Here we list density and volume per atom for 12 crystals that contain aluminium. The calculations used PBE and were run in the unnamed code. The column for mean atomic mass is taken from the formula. No calculation was needed for it.

```json
[
  {"crystal": "Al3Os (P4/mmm)", "density (g/cm³)": 7.8, "mean atomic mass (u)": 67.79, "volume per atom (Å³)": 14},
  {"crystal": "AlNi3 (R-3m)", "density (g/cm³)": 7.3, "mean atomic mass (u)": 50.77, "volume per atom (Å³)": 12},
  {"crystal": "Al4Ru3 (P4/mmm)", "density (g/cm³)": 6.4, "mean atomic mass (u)": 58.73, "volume per atom (Å³)": 15},
  {"crystal": "AlIn2N3 (P1)", "density (g/cm³)": 5.9, "mean atomic mass (u)": 49.77, "volume per atom (Å³)": 14},
  {"crystal": "TiAl3Ni2 (P4/mmm)", "density (g/cm³)": 5.1, "mean atomic mass (u)": 41.03, "volume per atom (Å³)": 13},
  {"crystal": "YAl3N4 (Pm-3m)", "density (g/cm³)": 4.4, "mean atomic mass (u)": 28.23, "volume per atom (Å³)": 11},
  {"crystal": "Al2Cu (P-62m)", "density (g/cm³)": 4.4, "mean atomic mass (u)": 39.17, "volume per atom (Å³)": 15},
  {"crystal": "Ti3Al2 (P4/m)", "density (g/cm³)": 4.0, "mean atomic mass (u)": 39.51, "volume per atom (Å³)": 16},
  {"crystal": "Al3C (P6_3/mmc)", "density (g/cm³)": 2.7, "mean atomic mass (u)": 23.24, "volume per atom (Å³)": 14},
  {"crystal": "Mg2Al (P6_3/mmc)", "density (g/cm³)": 2.0, "mean atomic mass (u)": 25.20, "volume per atom (Å³)": 21},
  {"crystal": "Mg2Al (antifluorite)", "density (g/cm³)": 1.7, "mean atomic mass (u)": 25.20, "volume per atom (Å³)": 24},
  {"crystal": "AlClF2 (P6_3/mmc)", "density (g/cm³)": 1.7, "mean atomic mass (u)": 25.11, "volume per atom (Å³)": 25}
]
```

The volume per atom is largest for AlClF2 and smallest for YAl3N4. The values are 25 Å³ and 11 Å³. Crystals with a larger volume per atom mostly have a lower density. There are exceptions. One exception is Al3Os. It has a larger volume per atom than YAl3N4 (14 Å³ against 11 Å³), but its density is higher (7.8 g/cm³ against 4.4 g/cm³). Why is Al3Os denser than YAl3N4? Not because of packing, since Al3Os has the larger volume per atom. Its atoms are heavier on average, 67.79 u against 28.23 u. That accounts for the difference. Al4Ru3 and Al3C are another exception. Al4Ru3 has the larger volume per atom (15 Å³ against 14 Å³), but its density is higher: 6.4 g/cm³ against 2.7 g/cm³. The atoms of Al4Ru3 take up more room than those of Al3C. Yet Al4Ru3 is the denser one. The reason is mass. The mean atomic mass of Al4Ru3 is 58.73 u, against 23.24 u for Al3C.